## Computed density and volume per atom for a set of crystals that contain boron

The following table holds the density and volume per atom of 12 crystals that contain boron. The values come from calculations in the unnamed code with r2SCAN. Unlike the other columns, the mean atomic mass comes directly from the formula.

| crystal | density (g/cm³) | mean atomic mass (u) | volume per atom (Å³) |
|---|---|---|---|
| TiB (rock salt) | 4.2 | 29.3 | 11.6 |
| B4AsN3 (Cm) | 4.3 | 20.0 | 7.7 |
| TiB (Pnma) | 4.6 | 29.3 | 10.6 |
| AlB3Sb4 (I-42m) | 5.5 | 68.3 | 20.7 |
| InB3As4 (Pmm2) | 5.5 | 55.9 | 16.7 |
| ZrB (rock salt) | 5.7 | 51.0 | 14.8 |
| Zr2B (Pnnm) | 5.7 | 64.4 | 18.7 |
| BAs3 (Pm-3n) | 5.8 | 58.9 | 16.8 |
| CeCr2B2C (P4/mmm) | 6.6 | 46.3 | 11.6 |
| InBBi2 (P-4m2) | 7.8 | 135.9 | 29.1 |
| ZrCo3B2 (P6/mmm) | 7.9 | 48.3 | 10.1 |
| RhIr2B2 (I4/mmm) | 15.0 | 101.8 | 11.3 |

- The volume per atom and the mean atomic mass tend to rise together: where the volume per atom is larger, the mean atomic mass is mostly higher as well.
- InB3As4 and RhIr2B2 depart from this tendency. The volume per atom of InB3As4 is larger (16.7 Å³ against 11.3 Å³), but its mean atomic mass is lower (55.9 u against 101.8 u).
- InBBi2 shows the largest volume per atom in the table, 29.1 Å³. The smallest volume per atom, 7.7 Å³, belongs to B4AsN3.